12 films that contain tin. Columns: minimum direct gap and mean nearest-neighbour distance. Values calculated with PBE, run in the unnamed code.

```
crystal               crystal structure    film  minimum direct gap (eV)  mean nearest-neighbour distance (Å)
SnF2(001)                      P4_12_12   6.4 Å                    3.150                                2.169
HfSnO4(101)                    I4_1/amd   9.7 Å                    1.953                                1.974
Rb2SnO2(100)                 P2_12_12_1  11.8 Å                    1.938                                2.375
Mg2SnO4(100)                       Pbam  13.0 Å                    1.819                                2.016
SnPb4S5(100)                     I4/mmm   4.2 Å                    1.696                                2.714
Mg2Zn3SnSe3S3(10-10)               P31m  12.1 Å                    1.538                                2.435
Sn3N4(0001)                      P6_3/m   3.5 Å                    1.273                                2.037
GeSn2Te2Se(11-20)                  P3m1   6.5 Å                    0.847                                2.739
SnO2(100)                      P4_2/nmc   7.2 Å                    0.553                                2.083
Ge2SnPb3C2(11-20)                  P3m1   4.1 Å                    0.548                                2.366
SnPb4Te2S3(010)                    I4mm  12.5 Å                    0.485                                2.858
SnC(11-20)                         P3m1   3.6 Å                    0.327                                1.855
```

Range of mean nearest-neighbour distance: from 1.855 Å for SnC(11-20) to 2.858 Å for SnPb4Te2S3(010). The table gives no clear link between mean nearest-neighbour distance and minimum direct gap. Rb2SnO2(100) and Ge2SnPb3C2(11-20): nearly equal mean nearest-neighbour distance (2.375 Å, 2.366 Å), clearly different minimum direct gap (1.938 eV, 0.548 eV).